### Crystals of space group I4/mmm: volume per atom and density

This table gives 21 crystals of space group I4/mmm with their volume per atom and density, calculated in UPET 0.3.1 with PET-OMAD-S+D3(BJ). The mean atomic mass is fixed by the formula and is not a result of the runs.

| crystal | volume per atom (Å³) | mean atomic mass (u) | density (g/cm³) |
|---|---|---|---|
| Cs2Pb2BrCl5 | 34.99 | 94 | 4.4 |
| Cs2NaLaBr2Cl4 | 32.43 | 73 | 3.7 |
| Ta2O5 | 18.68 | 63 | 5.6 |
| Mg8Se5S3 | 18.41 | 43 | 3.9 |
| Sr2ZnN2 | 17.89 | 54 | 5.0 |
| Bi2SeO2 | 17.55 | 106 | 10.0 |
| Ba2PbO4 | 17.22 | 78 | 7.5 |
| Ba2ZrO4 | 16.28 | 61 | 6.3 |
| NaAgO | 16.22 | 49 | 5.0 |
| Ba2SnO4 | 15.90 | 65 | 6.8 |
| Na2HgO2 | 14.65 | 56 | 6.3 |
| SnF4 | 13.14 | 39 | 4.9 |
| Nb2PbBi2O9 | 13.06 | 68 | 8.7 |
| Y2ScInN4 | 12.86 | 49 | 6.4 |
| Al2Fe | 12.04 | 37 | 5.0 |
| YSc2N3 | 11.98 | 37 | 5.1 |
| Ca2GeO4 | 11.35 | 31 | 4.5 |
| YSc2AlN4 | 11.13 | 33 | 4.9 |
| Li2La2Ti3O10 | 11.06 | 35 | 5.3 |
| Sc2GaN3 | 10.41 | 34 | 5.4 |
| Mg3ZnO4 | 9.24 | 25 | 4.5 |

On the whole, mean atomic mass follows volume per atom: the larger the volume per atom, the higher the mean atomic mass, with exceptions. One exception: the volume per atom of Mg8Se5S3 is larger than that of Nb2PbBi2O9, 18.41 Å³ against 13.06 Å³, yet its mean atomic mass, 43 u, is lower than 68 u. The same holds for Ta2O5 and Ba2PbO4, with 18.68 Å³ and 17.22 Å³ for volume per atom, and 63 u and 78 u for mean atomic mass. So Ta2O5 combines the larger volume per atom with the lower mean atomic mass. With volume per atom at 17.89 Å³ for Sr2ZnN2 and 17.55 Å³ for Bi2SeO2, mean atomic mass still separates them: 54 u and 106 u.

These calculations do not show whether all of these crystals can be made. Some exist only on paper.